**Results for crystals that contain aluminium: formation energy and volume per atom**

The values below were calculated, not measured. They cover formation energy and volume per atom for 12 crystals that contain aluminium and were obtained with PET-OMat-S+D3(BJ) in UPET. The mean atomic mass came from the formula, not from the calculations.

```
crystal     structure  mean atomic mass (u)  formation energy (eV/atom)  volume per atom (Å³)
Y2AlN3             R3                  41.1                      −1.497                  15.0
YAl2InN4         Pmm2                  39.2                      −0.974                  10.9
Al2BAs3          Imm2                  48.3                      −0.159                  19.5
Sr2AlIn3S8         Pm                  57.4                      −1.261                  24.8
Y2Al3N5          R-3m                  32.9                      −1.388                  10.6
Al2InN3         P-3m1                  35.1                      −0.785                   9.7
Sc6AlInN8          Pm                  32.7                      −1.707                  11.1
AlGaInSb3        Imm2                  96.1                      −0.046                  30.9
Al2InSb2As         Cm                  81.2                      −0.124                  28.6
AlIn5N6         P-6m2                  57.1                       0.338                  18.9
AlAs         wurtzite                  51.0                      −0.407                  22.8
AlB2N3             R3                  15.1                      −1.117                   7.4
```

In most pairs of crystals, the one with the higher mean atomic mass also had the higher formation energy. Y2AlN3 and AlB2N3 did not fit the tendency. Y2AlN3 had the higher mean atomic mass, 41.1 u against 15.1 u, and still the lower formation energy, −1.497 eV/atom against −1.117 eV/atom. Likewise, Sr2AlIn3S8 had a higher mean atomic mass than Al2BAs3 (57.4 u against 48.3 u), while the formation energy of Sr2AlIn3S8 (−1.261 eV/atom) was lower than that of Al2BAs3 (−0.159 eV/atom). The 3 crystals that contain arsenic had a mean formation energy of −0.230 eV/atom, the others one of −0.937 eV/atom. A similar mean atomic mass (57.4 u for Sr2AlIn3S8, 57.1 u for AlIn5N6) did not mean a similar formation energy, which came out as −1.261 eV/atom and 0.338 eV/atom. In formation energy, the table spanned −1.707 eV/atom (Sc6AlInN8) to 0.338 eV/atom (AlIn5N6).